Here we have 7 titanium-doped crystals, and for each one the table lists the change in volume per atom and substitution energy, which we calculated with PBE in GPAW.

| crystal | crystal structure | defect | change in volume (%) | substitution energy (eV) |
|---|---|---|---|---|
| NbFeSb | half-Heusler | Ti-doped, cell of 24 atoms | -0.159 | -0.1 |
| HfW2 | cubic Laves | Ti-doped, cell of 24 atoms | -0.676 | 0.6 |
| BN | wurtzite | Ti-doped, cell of 48 atoms | 4.184 | 5.5 |
| Sn2TeS3 | Ima2 | Ti-doped, cell of 24 atoms | -1.615 | -2.3 |
| TaTe4 | Cccm | Ti-doped, cell of 30 atoms | 0.034 | -1.0 |
| Al2B3P5 | R3m | Ti-doped, cell of 30 atoms | -1.637 | 0.2 |
| BiFeO3 | R3c | Ti-doped, cell of 30 atoms | 0.842 | -4.6 |

For substitution energy, the two ends are Ti-doped BN at 5.5 eV and Ti-doped BiFeO3 at -4.6 eV. If you try to match substitution energy against change in volume per atom, nothing systematic comes out here.

Here every defect is neutral, and the pure elements serve as the source and sink for the exchanged atoms.